Using Quantum ESPRESSO and the PBE method, we computed the formation energy, density and mean nearest-neighbour distance for 10 crystals that contain lutetium, and the table gathers them in one place. One column is different in kind: the mean atomic mass is simply worked out from the formula of each crystal.

| crystal | formation energy (eV/atom) | density (g/cm³) | mean atomic mass (u) | mean nearest-neighbour distance (Å) |
|---|---|---|---|---|
| Lu4ZrSe4O4 (C2/m) | −2.71 | 8.0 | 90 | 2.35 |
| LuInO3 (C2/m) | −2.52 | 8.2 | 68 | 2.13 |
| LuScN2 (P4/mmm) | −1.90 | 8.3 | 62 | 2.31 |
| La2LuScO6 (P4/mmm) | −3.25 | 7.0 | 59 | 2.22 |
| Lu2Sc3N5 (Immm) | −1.91 | 7.5 | 55 | 2.28 |
| LuAlO3 (R32) | −3.19 | 7.6 | 50 | 2.00 |
| LaLuAl2O6 (Pmma) | −3.25 | 7.3 | 46 | 1.99 |
| LuTaSi2O8 (I-4) | −2.90 | 7.6 | 45 | 1.74 |
| LuYAl2O6 (Pmma) | −3.29 | 6.7 | 41 | 1.96 |
| LuTiB2O6 (R-3) | −2.85 | 5.5 | 34 | 1.54 |

The formation energy ranges from −3.29 eV/atom for LuYAl2O6 up to −1.90 eV/atom for LuScN2. There is a general tendency in the table for a higher formation energy to go along with a higher density. The tendency does not hold everywhere. Compared with LaLuAl2O6, LuTiB2O6 has a higher formation energy (−2.85 eV/atom against −3.25 eV/atom) but a lower density (5.5 g/cm³ against 7.3 g/cm³). Another case of this kind involves Lu2Sc3N5 and Lu4ZrSe4O4. With a higher formation energy of −1.91 eV/atom against −2.71 eV/atom for Lu4ZrSe4O4, Lu2Sc3N5 might be expected to follow the tendency, yet its density of 7.5 g/cm³ is lower than the 8.0 g/cm³ found for Lu4ZrSe4O4. Although LuTaSi2O8 and LuTiB2O6 share almost the same formation energy, −2.90 eV/atom and −2.85 eV/atom, the density of LuTaSi2O8 is 7.6 g/cm³ and that of LuTiB2O6 is 5.5 g/cm³. The 3 crystals that contain aluminium have a mean formation energy of −3.24 eV/atom, while the rest average −2.58 eV/atom.